Let's start with the table. It holds the shear modulus, Poisson's ratio and Debye temperature of 13 crystals of space group F-43m, all computed with PET-OMat-S in UPET.

```
crystal	shear modulus (GPa)	Poisson's ratio	elastic Debye temperature (K)
TaMnAlCo	125.5	0.247	491.7
TiCo4W	120.0	0.263	482.9
TaCo4Mo	116.9	0.269	456.9
Mn2CoSi	115.0	0.270	587.3
TiMnAlPt	104.1	0.269	450.4
TiIrWMo	100.3	0.319	358.6
MgCo4NiO8	58.5	0.362	513.6
BeMoO4	28.6	0.337	430.9
TiCuPbH6	22.4	0.336	305.2
ZrHfNb4	20.3	0.429	188.7
MoTeS	19.5	0.361	209.2
YMgAuSn	14.6	0.398	162.5
RbKLiInCl6	10.7	0.288	216.0
```

The shear modulus spans from 10.7 GPa for RbKLiInCl6 up to 125.5 GPa for TaMnAlCo. As a rough pattern, crystals with a higher shear modulus also tend to have a higher Debye temperature, though not every pair follows it.

Not every pair fits. For TaCo4Mo the shear modulus is 116.9 GPa and for MgCo4NiO8 it is 58.5 GPa, so TaCo4Mo is ahead there. Its Debye temperature, however, is lower: 456.9 K for TaCo4Mo, 513.6 K for MgCo4NiO8. Averaged over the 5 crystals that contain cobalt, the shear modulus is 107.2 GPa. Over the remaining crystals it is 40.1 GPa.